Calculated volume per atom and elastic constant C12 of crystals that contain arsenic

Below are 8 crystals that contain arsenic with their volume per atom and elastic constant C12. We computed them with PET-OMat-S, using UPET 0.3.1.

| crystal | structure | volume per atom (Å³) | C12 (GPa) |
|---|---|---|---|
| In3SbAs2 | P3m1 | 31.9 | 28.2 |
| Na4HgAs2 | R-3m | 29.0 | 10.1 |
| Ga2SbAs2P | I-4m2 | 26.1 | 21.8 |
| Na3As | P6_3/mmc | 25.5 | 16.1 |
| Ga4SbAs2P | R3m | 24.6 | 30.9 |
| Ca4As2O | I4/mmm | 23.1 | 24.0 |
| GaTlAs2 | P4/mmm | 22.7 | 71.9 |
| TiCoAs | half-Heusler | 14.7 | 105.9 |

In volume per atom, TiCoAs sits at the bottom with 14.7 Å³. In3SbAs2 sits at the top with 31.9 Å³. Where the elastic constant C12 is higher, the volume per atom is usually smaller. In3SbAs2 and Na3As break the trend. With 28.2 GPa, the elastic constant C12 of In3SbAs2 is higher than the 16.1 GPa of Na3As. The volume per atom of In3SbAs2 is larger, though: 31.9 Å³ against 25.5 Å³. Of the crystals, 3 contain antimony. Their mean volume per atom is 27.5 Å³, against 23.0 Å³ for the others.